**Crystals of space group P2/m compared by Fermi velocity and density of states near the Fermi level**

Calculations with r2SCAN in VASP 6.6.1 gave the Fermi velocity and density of states near the Fermi level of the 10 crystals of space group P2/m in this table. A separate method, PBE, was used to relax the structures first. The mean atomic mass is not a calculated result. It follows from the formula.

```
crystal	mean Fermi velocity (×10⁵ m/s)	mean atomic mass (u)	DOS within 0.2 eV of the Fermi level (states/eV per atom)
AlCu2Ag	9.464	65.5	0.28
W3Mo	7.868	161.9	0.44
TaWMo2	7.699	139.2	0.38
TaNbRe2	6.638	161.6	0.50
TaRe2Mo	5.606	162.3	0.72
TiTaRe2	5.363	150.3	0.49
NiCu2Ag	5.079	73.4	0.51
Cu2AgIr	3.880	106.8	0.73
Ti2RuMo	3.705	73.2	1.04
MnFe2Ni	2.983	56.3	0.74
```

Of these, AlCu2Ag has the highest Fermi velocity (9.464 ×10⁵ m/s) and MnFe2Ni the lowest Fermi velocity (2.983 ×10⁵ m/s). As a tendency, the Fermi velocity is lower where the density of states near the Fermi level is higher. W3Mo and TaWMo2 go against it. Although the density of states near the Fermi level of W3Mo (0.44 states/eV per atom) is higher than that of TaWMo2 (0.38 states/eV per atom), its Fermi velocity (7.868 ×10⁵ m/s) is higher than the 7.699 ×10⁵ m/s of TaWMo2.